For 16 point defects in crystals that contain germanium, the table shows maximum shift of a host atom, outward shift of the neighbours and defect formation energy. These are results of PBEsol calculations run in GPAW 26.7.0.

```
crystal    crystal structure                                                                                      defect  max. shift of a host atom (Å)  mean outward shift of neighbours (Å)  defect formation energy (eV)
SiGe3                   P3m1                                           Ge-on-Si antisite (site 2 of 2), cell of 32 atoms                          0.041                                 0.034                         -0.10
GeTe               rock salt                                                                Te vacancy, cell of 31 atoms                          0.044                                -0.044                          2.20
Sc6ZnGeN8              P-42m                                           Zn-on-Sc antisite (site 3 of 3), cell of 32 atoms                          0.048                                -0.035                          4.92
Ti2SiGe                 Pmmm                                                         Ge-on-Si antisite, cell of 32 atoms                          0.053                                 0.025                          0.08
WSiGe                   I4mm                                                          W-on-Ge antisite, cell of 27 atoms                          0.060                                -0.015                          2.87
ZnGeP2                 P-4m2                                                          P-on-Zn antisite, cell of 32 atoms                          0.083                                -0.067                          2.76
Ge4Te2SeS                 Pm  Se-on-Te antisite (site 1 of 2), −1.5% biaxial strain in the (010) plane, cell of 32 atoms                          0.114                                -0.077                         -0.44
Si2Ge9Sn                P3m1                                           Sn-on-Ge antisite (site 5 of 9), cell of 36 atoms                          0.133                                 0.132                          0.24
SiGe5N8                   Pm                                                   N vacancy (site 1 of 8), cell of 27 atoms                          0.196                                -0.083                          3.55
BeGeAsP                  R3m                                                         Be-on-Ge antisite, cell of 28 atoms                          0.228                                -0.164                          0.16
Ge3Sn3N8                Imm2                                                   N vacancy (site 3 of 4), cell of 27 atoms                          0.249                                -0.015                          1.29
GeBi2Te4                   –                                           Bi vacancy (site 2 of 2), sheet, cell of 27 atoms                          0.313                                -0.158                          2.15
Si3Ge5                  P3m1                                                  Ge vacancy (site 3 of 5), cell of 31 atoms                          0.379                                -0.303                          2.24
Si9Ge                     Cm                                                  Si vacancy (site 5 of 9), cell of 29 atoms                          0.478                                -0.288                          3.41
SiGe2Sn                P-4m2                                                                Sn vacancy, cell of 31 atoms                          0.580                                -0.428                          1.94
Si5GeSn2                Cmm2                                                                Sn vacancy, cell of 31 atoms                          0.657                                -0.426                          2.19
```

- The Sn-on-Ge antisite in Si2Ge9Sn has the largest outward shift of the neighbours in the table, at 0.132 Å, and the Sn vacancy in SiGe2Sn the smallest, at -0.428 Å.
- Crystals with a larger outward shift of the neighbours mostly have a smaller maximum shift of a host atom.
- The Sn-on-Ge antisite in Si2Ge9Sn and the Te vacancy in GeTe are an exception. The outward shift of the neighbours of the Sn-on-Ge antisite in Si2Ge9Sn, 0.132 Å, exceeds that of the Te vacancy in GeTe, -0.044 Å, yet the maximum shift of a host atom of the Sn-on-Ge antisite in Si2Ge9Sn is larger: 0.133 Å against 0.044 Å.